Below are 16 crystals that contain tellurium with their Young's modulus and longitudinal speed of sound. All values are calculated, with MACE-MPA-0+D3(BJ) in MACE.

\begin{tabular}{lrrr}
\hline
crystal & structure & Young's modulus (GPa) & longitudinal speed of sound (km/s) \\
\hline
Zn3In3AsP2Te3 & Cm & 59 & 4.1 \\
Zn3In3As2PTe3 & Cm & 58 & 4.0 \\
Sn4TeSeS6 & R3m & 64 & 4.0 \\
ZnTe & P6\_222 & 70 & 3.9 \\
Mg2SnTe3 & Immm & 66 & 3.8 \\
NbCu3Te2S2 & Cmm2 & 66 & 3.7 \\
Zn2CdTe3 & Cmc2\_1 & 46 & 3.6 \\
ZnBeHgTe3 & Cm & 54 & 3.5 \\
CdTe & P3\_221 & 47 & 3.3 \\
ZnCd2Te2S & P3m1 & 28 & 3.2 \\
LiAlCd2Te4 & I-42m & 31 & 3.1 \\
Sc3SbTe4Se2 & Pm & 49 & 3.1 \\
BiAsTe2 & P3m1 & 43 & 3.0 \\
Au2HgSiTe4 & I-42m & 25 & 2.8 \\
Bi5SbTe4S5 & Cm & 40 & 2.8 \\
Sb4Te3S3 & P2\_1/m & 18 & 2.4 \\
\hline
\end{tabular}

In most pairs of crystals, the one with the higher Young's modulus also has the higher longitudinal speed of sound. I note NbCu3Te2S2 and Zn3In3As2PTe3 as one departure from the rule. The Young's modulus of NbCu3Te2S2 (66 GPa) is higher than that of Zn3In3As2PTe3 (58 GPa), and still its longitudinal speed of sound, 3.7 km/s, is lower than 4.0 km/s.

Averaged over the 3 crystals that contain antimony, the Young's modulus is 36 GPa. For the rest it is 51 GPa. The Young's modulus of ZnTe, 70 GPa, is the highest in the table, and that of Sb4Te3S3, 18 GPa, is the lowest.